# Crystals of two elements: density of states near the Fermi level and mean nearest-neighbour distance

In the table, 9 crystals of two elements are given with their density of states near the Fermi level and mean nearest-neighbour distance, which were obtained from BLYP calculations in SIESTA. The mean atomic mass column is obtained from the formula alone, not from the calculations.

| crystal | mean atomic mass (u) | DOS within 0.2 eV of the Fermi level (states/eV per atom) | mean nearest-neighbour distance (Å) |
|---|---|---|---|
| Ta2Rh (I4/mcm) | 154.94 | 0.8 | 2.7102 |
| TaIr3 (Cu3Au type) | 189.40 | 0.4 | 2.8112 |
| V3Si (Pm-3n) | 45.23 | 1.6 | 2.4568 |
| HfB2 (P6/mmm) | 66.70 | 0.1 | 2.0709 |
| TiAl (P4/mmm) | 37.42 | 0.9 | 2.8540 |
| Ti3Au (Cu3Au type) | 85.14 | 1.8 | 2.9151 |
| Ti3Ag (Cu3Au type) | 62.87 | 1.9 | 2.9289 |
| Ti3Cu (Cu3Au type) | 51.79 | 1.7 | 2.8353 |
| Nb3Ga (Pm-3n) | 87.11 | 1.6 | 2.7065 |

- When the crystals are compared by mean nearest-neighbour distance, those with the larger values are mostly found to have a higher density of states near the Fermi level too.
- TaIr3 and V3Si go against this. Although the mean nearest-neighbour distance of TaIr3 (2.8112 Å) is larger than that of V3Si (2.4568 Å), a lower density of states near the Fermi level is obtained for TaIr3: 0.4 states/eV per atom against 1.6 states/eV per atom.
- The highest density of states near the Fermi level in the table is found for Ti3Ag (1.9 states/eV per atom), the lowest for HfB2 (0.1 states/eV per atom).
- Among the listed crystals, 4 contain titanium. Their mean density of states near the Fermi level is 1.6 states/eV per atom, against 0.9 states/eV per atom for the others.
- TaIr3 and Ti3Cu have nearly the same mean nearest-neighbour distance (2.8112 Å and 2.8353 Å) but clearly different density of states near the Fermi level values (0.4 states/eV per atom and 1.7 states/eV per atom).